For this entry we calculated the surface energy, work function and density of states near the Fermi level of 7 films that contain carbon, using PBE as implemented in VASP.

\begin{tabular}{lrrrrr}
\hline
crystal & crystal structure & film & surface energy (J/m²) & work function (eV) & DOS within 0.2 eV of the Fermi level (states/eV per atom) \\
\hline
Si2GeC(11-20) & R3m & 5.2 Å & 0.64 & 4.79 & 0.32 \\
LaC2(001) & I4/mmm & 13.1 Å & 0.79 & 3.95 & 0.35 \\
Si5C3(11-20) & R3m & 6.4 Å & 1.45 & 4.75 & 0.23 \\
TiTaAlC(11-20) & R3m & 9.2 Å & 2.50 & 3.56 & 0.52 \\
NbVCN(11-20) & P3m1 & 4.4 Å & 2.60 & 3.88 & 0.82 \\
TiNbC2(10-10) & R-3m & 3.6 Å & 2.78 & 3.58 & 0.39 \\
HfTaNb2C3(11-20) & R3m & 7.9 Å & 3.01 & 3.54 & 0.59 \\
\hline
\end{tabular}

Of all the entries, Si2GeC(11-20) has the largest work function, at 4.79 eV, and HfTaNb2C3(11-20) has the smallest, at 3.54 eV. Where the surface energy is higher, the work function is usually smaller. Take Si5C3(11-20) (surface energy 1.45 J/m², work function 4.75 eV) and LaC2(001) (surface energy 0.79 J/m², work function 3.95 eV). The first has the higher surface energy, but its work function is larger, which goes against the trend. If we take only the 3 crystals that contain niobium, the work function averages 3.67 eV. Over the remaining crystals it averages 4.26 eV.